Below are PBEsol values of volume per atom and formation energy for 12 crystals that contain antimony, all calculated with VASP.

<table>
<tr><th>crystal</th><th>volume per atom (Å³)</th><th>formation energy (eV/atom)</th></tr>
<tr><td>Sb4C3 (R-3m)</td><td>18.31</td><td>1.133</td></tr>
<tr><td>Si3Sb4 (P6_3/m)</td><td>31.43</td><td>0.397</td></tr>
<tr><td>Al2InBSb2P2 (Pmm2)</td><td>22.83</td><td>0.020</td></tr>
<tr><td>GaCu6Sb (Pmm2)</td><td>13.12</td><td>-0.025</td></tr>
<tr><td>Ge2BiSb3Se8 (Pm)</td><td>26.31</td><td>-0.079</td></tr>
<tr><td>AlGa2In2Sb5 (P1)</td><td>30.98</td><td>-0.095</td></tr>
<tr><td>GaInSbP (Pm)</td><td>26.81</td><td>-0.129</td></tr>
<tr><td>LiSb2 (Cmcm)</td><td>23.58</td><td>-0.211</td></tr>
<tr><td>Al2SbAs (Ima2)</td><td>26.02</td><td>-0.236</td></tr>
<tr><td>Al2Ga5SbAs6 (R3m)</td><td>23.67</td><td>-0.284</td></tr>
<tr><td>BaSrSb6 (P4/mmm)</td><td>28.82</td><td>-0.452</td></tr>
<tr><td>Sb2POF (P4/nmm)</td><td>16.95</td><td>-0.949</td></tr>
</table>

The highest formation energy in the table belongs to Sb4C3 (1.133 eV/atom), the lowest formation energy to Sb2POF (-0.949 eV/atom). The table shows no clear relation between volume per atom and formation energy.